For 8 crystals that contain scandium, the mean nearest-neighbour distance, density of states near the Fermi level and band gap were computed at the LDA level with CP2K. The table gives the results.

```
crystal              mean nearest-neighbour distance (Å)  DOS within 0.2 eV of the Fermi level (states/eV per atom)  band gap (eV)
ScB2 (P6/mmm)                                      2.021                                                       0.30           0.00
ScInCu2 (Heusler)                                  2.709                                                       0.35           0.00
YSc2N3 (P-3m1)                                     2.266                                                       0.03           0.00
ScCd2 (cubic Laves)                                2.958                                                       1.12           0.00
Sc2CuSeS3 (P-6m2)                                  2.405                                                       0.43           0.00
ScBN2 (Amm2)                                       1.595                                                       0.08           0.00
Sc2GeTe4 (R-3m)                                    2.777                                                       1.00           0.00
ScCo2Si2 (I4/mmm)                                  2.330                                                       0.50           0.00
```

The density of states near the Fermi level and the mean nearest-neighbour distance tend to move together. Where the density of states near the Fermi level is higher, the mean nearest-neighbour distance is mostly larger too. An exception appears between ScCo2Si2 (density of states near the Fermi level 0.50 states/eV per atom, mean nearest-neighbour distance 2.330 Å) and ScInCu2 (density of states near the Fermi level 0.35 states/eV per atom, mean nearest-neighbour distance 2.709 Å). The density of states near the Fermi level is higher for ScCo2Si2, but its mean nearest-neighbour distance is smaller. The mean nearest-neighbour distance spans from 1.595 Å for ScBN2 to 2.958 Å for ScCd2.